The band gap, mean nearest-neighbour distance and density of 13 crystals of space group Pa-3 follow. They were calculated with VASP, using r2SCAN+rVV10.

| crystal | band gap (eV) | mean nearest-neighbour distance (Å) | density (g/cm³) |
|---|---|---|---|
| InAs | 0.00 | 2.62 | 6.112 |
| PdTe2 | 0.00 | 2.75 | 8.209 |
| WS2 | 0.00 | 2.42 | 8.075 |
| NiSe2 | 0.00 | 2.45 | 7.028 |
| PdS2 | 0.00 | 2.19 | 5.515 |
| TiSe2 | 0.00 | 2.58 | 5.486 |
| VTe2 | 0.44 | 2.81 | 6.584 |
| RuSe2 | 0.46 | 2.48 | 8.132 |
| HfS2 | 0.75 | 2.56 | 6.604 |
| Te2C | 1.39 | 1.91 | 4.167 |
| CS2 | 3.38 | 1.55 | 1.633 |
| CO2 | 7.44 | 1.17 | 1.853 |
| N | 7.70 | 1.11 | 1.184 |

Of all entries, VTe2 has the largest mean nearest-neighbour distance: 2.81 Å. At the other end is N, with 1.11 Å. In most cases a larger mean nearest-neighbour distance goes with a higher density. This is a tendency, not a law.

Not every pair fits. For InAs the mean nearest-neighbour distance is 2.62 Å and the density is 6.112 g/cm³. For WS2 they are 2.42 Å and 8.075 g/cm³. The density of InAs is lower, although its mean nearest-neighbour distance is larger. The tendency also fails for VTe2 compared with RuSe2. VTe2 has the larger mean nearest-neighbour distance (2.81 Å against 2.48 Å). Its density is nevertheless lower (6.584 g/cm³ against 8.132 g/cm³).